The values in this table come from MACE-MPA-0 calculations in MACE and cover the surface energy and mean nearest-neighbour distance of 12 films with (001) faces.

| crystal | crystal structure | film | surface energy (J/m²) | mean nearest-neighbour distance (Å) |
|---|---|---|---|---|
| InN(001) | rock salt | 11.6 Å | 0.73 | 2.34 |
| W(001) | bcc | 6.3 Å | 4.17 | 2.71 |
| ScTaO4(001) | P2/c | 5.2 Å | 1.08 | 1.92 |
| PdSe2(001) | Pa-3 | 12.4 Å | 0.19 | 2.47 |
| AlNiRu(001) | Cmcm | 9.4 Å | 2.07 | 2.53 |
| Au(001) | I4/mmm | 10.1 Å | 1.07 | 2.83 |
| Tc(001) | fcc | 11.6 Å | 2.60 | 2.65 |
| TiO2(001) | C2/m | 6.3 Å | 0.34 | 1.87 |
| CrB(001) | Cmcm | 5.8 Å | 3.53 | 1.92 |
| Al2Ga(001) | C2/c | 4.6 Å | 0.60 | 2.87 |
| W2MoSi6(001) | C222 | 13.2 Å | 1.79 | 2.54 |
| Cr3Se4(001) | C2/m | 17.2 Å | 0.96 | 2.49 |

- Of all entries, Al2Ga(001) reaches the largest mean nearest-neighbour distance (2.87 Å), while TiO2(001) shows the smallest (1.87 Å).
- Across these crystals, knowing the surface energy tells little about the mean nearest-neighbour distance.
- The surface energy hardly separates ScTaO4(001) (1.08 J/m²) from Au(001) (1.07 J/m²), while the mean nearest-neighbour distance does: 1.92 Å against 2.83 Å.